# Calculated density of states near the Fermi level and maximum shift of a host atom of oxygen interstitials

The density of states near the Fermi level and maximum shift of a host atom of 18 oxygen interstitials were calculated with r2SCAN, using VASP 6.6.1, and are collected in the table.

```
crystal   crystal structure                            defect  DOS within 0.4 eV of the Fermi level (states/eV per atom)  max. shift of a host atom (Å)
ZrMoN2                P-6m2  O interstitial, cell of 33 atoms                                                      0.391                           2.27
ZrTiH4                 C2/m  O interstitial, cell of 25 atoms                                                      0.345                           2.27
WMo7N8                   Cm  O interstitial, cell of 33 atoms                                                      0.287                           0.63
Si2Ge3C                P3m1  O interstitial, cell of 25 atoms                                                      0.081                           0.43
NbWMoSi6               Fmm2  O interstitial, cell of 28 atoms                                                      0.228                           0.38
RuB2                   Pmmn  O interstitial, cell of 25 atoms                                                      0.236                           0.37
Ta                      bcc  O interstitial, cell of 33 atoms                                                      1.075                           0.37
Hf5CN4                 R-3m  O interstitial, cell of 31 atoms                                                      0.215                           0.33
NaAlSi               P4/nmm  O interstitial, cell of 25 atoms                                                      0.128                           0.32
Ti4CN3                 Cmmm  O interstitial, cell of 33 atoms                                                      0.333                           0.31
ZrNbCN               P4/mmm  O interstitial, cell of 33 atoms                                                      0.341                           0.30
Si2GeC                  R3m  O interstitial, cell of 29 atoms                                                      0.091                           0.24
TaW3Si8              P4/mmm  O interstitial, cell of 25 atoms                                                      0.177                           0.21
TaNbCN                 P3m1  O interstitial, cell of 37 atoms                                                      0.443                           0.15
NbN                 WC type  O interstitial, cell of 37 atoms                                                      0.079                           0.15
Al4CuIr                I422  O interstitial, cell of 25 atoms                                                      0.326                           0.15
Ta4C3                   R3m  O interstitial, cell of 29 atoms                                                      0.318                           0.07
Hf8N5                 P-4m2  O interstitial, cell of 27 atoms                                                      0.417                           0.03
```

No consistent trend connects the maximum shift of a host atom with the density of states near the Fermi level in the table. Splitting the table, the 4 crystals that contain tantalum average 0.503 states/eV per atom in density of states near the Fermi level, while the others average 0.250 states/eV per atom. The density of states near the Fermi level ranges from 0.079 states/eV per atom for the O interstitial in NbN to 1.075 states/eV per atom for the O interstitial in Ta.